This table gives the band gap, lattice parameter c and mean nearest-neighbour distance of 7 crystals of space group P3m1 that contain hydrogen. The figures were calculated, using r2SCAN+rVV10 within VASP.

| crystal | band gap (eV) | c (Å) | mean nearest-neighbour distance (Å) |
|---|---|---|---|
| InH2N | 2.24 | 4.693 | 1.39 |
| SrAlSiH | 0.85 | 4.937 | 2.11 |
| GaH2N | 3.88 | 4.623 | 1.30 |
| CaAlSiH | 0.62 | 4.700 | 2.08 |
| NiH2O2 | 2.16 | 4.176 | 1.16 |
| BaAlSiH | 0.92 | 5.243 | 2.14 |
| AlSiPbH | 0.00 | 4.959 | 2.09 |

The largest lattice parameter c in the table belongs to BaAlSiH, at 5.243 Å, and the smallest to NiH2O2, at 4.176 Å. The lattice parameter c and the mean nearest-neighbour distance tend to rise together: a larger lattice parameter c mostly goes with a larger mean nearest-neighbour distance. The trend does not hold for AlSiPbH and SrAlSiH. Although the lattice parameter c of AlSiPbH is larger (4.959 Å against 4.937 Å), its mean nearest-neighbour distance of 2.09 Å is smaller than the 2.11 Å of SrAlSiH. The crystals InH2N and CaAlSiH have nearly the same lattice parameter c (4.693 Å and 4.700 Å) but clearly different mean nearest-neighbour distances (1.39 Å and 2.08 Å). Consider CaAlSiH 4.700 Å, SrAlSiH 4.937 Å, BaAlSiH 5.243 Å. Here a single element moves down its group, and with each step the lattice parameter c becomes larger.